The table below lists the gap between filled and empty levels and maximum atomic spin moment of 8 point defects in crystals that contain nitrogen, all calculated with HSE06@PBE in GPAW. All calculations start from crystal structures relaxed with PBEsol.

| crystal | crystal structure | defect | gap between filled and empty levels (eV) | max. spin moment of an atom (μB) |
|---|---|---|---|---|
| Hf3Ge3N8 | R3 | N vacancy (next to 1 Ge and 2 Hf), cell of 27 atoms | 0.70 | 0.20 |
| BaCSNCl | P2_1/m | 25% As | 1.69 | 0.20 |
| SiGe5N8 | Cc | C-doped, cell of 28 atoms | 2.58 | 0.25 |
| BN | – | Si-doped, sheet, cell of 32 atoms | 2.00 | 0.25 |
| SiGe3N4O2 | P1 | Ge vacancy (site 1 of 3), cell of 29 atoms | 1.77 | 0.39 |
| NaNO2 | Imm2 | W-doped, cell of 32 atoms | 0.83 | 0.06 |
| SiGeSnN4 | Pm | 12.5% C | 1.84 | 0.24 |
| Al3GaB2N6 | P31m | B vacancy, cell of 35 atoms | 1.30 | 0.24 |

A larger maximum atomic spin moment mostly goes with a larger gap between filled and empty levels here, although the trend is not strict. The Ge vacancy in SiGe3N4O2 goes against this: its maximum atomic spin moment is larger than that of C-doped SiGe5N8 (0.39 μB against 0.25 μB), yet its gap between filled and empty levels is smaller (1.77 eV against 2.58 eV). No crystal here goes above the maximum atomic spin moment of the Ge vacancy in SiGe3N4O2, which is 0.39 μB, or below that of W-doped NaNO2, which is 0.06 μB.